# Electron affinity, minimum direct gap and ionisation energy of films that contain sulfur

For 10 films that contain sulfur I have put together the electron affinity, minimum direct gap and ionisation energy below. None of these numbers are measured. They come from PBE calculations run in SIESTA. The crystal structures themselves had been relaxed beforehand with a different method, PBEsol.

\begin{tabular}{lrrrrr}
\hline
crystal & crystal structure & film & electron affinity (eV) & minimum direct gap (eV) & ionisation energy (eV) \\
\hline
Na2CdSnS4(001) & I-42m & 6.6 Å & 5.7 & 0.68 & 6.3 \\
BaZrS3(001) & Pnma & 13.9 Å & 4.7 & 0.94 & 5.6 \\
Cd4As2S(11-20) & P3m1 & 11.1 Å & 4.3 & 0.64 & 4.9 \\
ZrS2(001) & P2\_1/c & 9.3 Å & 4.2 & 1.21 & 5.2 \\
Ga2S3(010) & Cc & 12.8 Å & 3.8 & 1.83 & 5.7 \\
Pb4Se3S(110) & P4/mmm & 9.1 Å & 3.6 & 0.76 & 4.3 \\
KNa2SbS4(001) & I-42m & 3.9 Å & 3.5 & 2.53 & 6.0 \\
LuCuS2(11-20) & P3m1 & 5.7 Å & 3.2 & 1.49 & 4.5 \\
Mg2Zn2CdS5(11-20) & R3m & 3.9 Å & 3.2 & 2.87 & 6.0 \\
NaLaS2(110) & I4\_1/amd & 6.1 Å & 2.2 & 1.82 & 4.1 \\
\hline
\end{tabular}

The electron affinity is largest for Na2CdSnS4(001) (5.7 eV) and smallest for NaLaS2(110) (2.2 eV). On the whole, the minimum direct gap goes down as the electron affinity goes up: where the electron affinity is larger, the minimum direct gap is mostly smaller. Compare ZrS2(001) with Pb4Se3S(110): the electron affinity is 4.2 eV for ZrS2(001) and 3.6 eV for Pb4Se3S(110), so ZrS2(001) has the larger electron affinity. Even so, its minimum direct gap of 1.21 eV is larger than the 0.76 eV of Pb4Se3S(110).